I run PBE calculations in VASP for 6 crystals of three elements, and the table shows the resulting band gap and minimum optical phonon frequency. No calculation goes into the mean atomic mass. The formula fixes it.

```
crystal	mean atomic mass (u)	band gap (eV)	min. optical phonon at Γ (cm⁻¹)
MnNi2P (Heusler)	51	0.00	137
HfTaO4 (P-4m2)	71	0.00	-128
LiAlSe2 (R3m)	48	0.73	58
CaPbTe2 (P4/mmm)	126	1.09	31
NbCu3Se4 (P-43m)	75	1.37	72
Tl3I2Br (P-6m2)	158	2.01	20
```

As a rule, though not a strict one, a crystal with a larger band gap also has a higher mean atomic mass. Against this tendency, LiAlSe2 has a larger band gap than HfTaO4 (0.73 eV against 0.00 eV) and yet a lower mean atomic mass (48 u against 71 u).

I list imaginary phonon frequencies as negative numbers here. Any negative entry therefore means that the structure is not stable in this form.